## Calculated shear modulus, elastic constant C12, elastic constant C11 and transverse speed of sound for crystals of space group I4/mmm

The values in this table were calculated, not taken from elsewhere: shear modulus, elastic constant C12, elastic constant C11 and transverse speed of sound for 10 crystals of space group I4/mmm, from PBEsol runs in the unnamed plane-wave code.

| crystal | shear modulus (GPa) | C12 (GPa) | C11 (GPa) | transverse speed of sound (km/s) |
|---|---|---|---|---|
| ZrNb2CN2 | 162.57 | 264.5 | 494 | 4.5 |
| Ti2MoCN2 | 190.35 | 260.8 | 585 | 5.3 |
| ThFe2Si2 | 93.10 | 146.0 | 283 | 3.3 |
| MoSn2 | 96.95 | 98.0 | 234 | 3.2 |
| ThGeSe | 54.80 | 69.0 | 168 | 2.5 |
| Sc2Al4FeGe2 | 58.15 | 63.0 | 177 | 3.6 |
| Sc2Zn4FeGe2 | 49.68 | 60.1 | 154 | 2.8 |
| LaScP | 29.94 | 49.2 | 114 | 2.4 |
| YAl4N5 | 155.62 | 48.7 | 426 | 5.9 |
| Ba8As4H2O | 20.13 | 23.4 | 75 | 2.0 |

- There was a general tendency for a higher elastic constant C11 to go with a higher elastic constant C12.
- This did not hold for YAl4N5 compared with ThGeSe. With a higher elastic constant C11 of 426 GPa against 168 GPa, YAl4N5 still had a lower elastic constant C12, 48.7 GPa against 69.0 GPa.
- Averaged over the 3 crystals that contain nitrogen, the elastic constant C12 was 191.3 GPa. For the others the mean was 72.7 GPa.

Some of these crystals exist only on paper, and calculations like these did not tell whether all of them can be made.